**Band gaps of crystals of space group Cm: calculated values**

For 10 crystals of space group Cm I computed the band gaps with LDA in GPAW. The table gives the results. I used structures that had been relaxed beforehand with r2SCAN. I list the mean atomic mass for reference. It comes from the formula, not from the calculations.

```
crystal,mean atomic mass (u),band gap (eV)
Y2AlBN4,34,1.83
Sc2TaNbO8,41,3.28
Y2Sc2AlInN6,41,0.77
ScAlIn2N4,45,1.55
MgZnSe2,62,1.74
Hf2Nb2Mo2C5,72,0.00
HfNbN2,75,0.00
TaW3C2N2,98,0.00
Zn2BeHg3Te6,126,0.00
Pb2TeS,144,0.59
```

Most crystals with a larger band gap have a lower mean atomic mass. Pb2TeS and Hf2Nb2Mo2C5 go against this. Pb2TeS has the larger band gap of the two (0.59 eV against 0.00 eV), but its mean atomic mass of 144 u is higher than the 72 u of Hf2Nb2Mo2C5. MgZnSe2 likewise does not follow the tendency when compared with Y2Sc2AlInN6. Its band gap is larger (1.74 eV versus 0.77 eV), but its mean atomic mass is higher (62 u versus 41 u). Taking the 3 crystals that contain scandium separately, I get a mean band gap of 1.87 eV. The other crystals average 0.59 eV. Band gaps calculated with LDA are usually smaller than measured ones.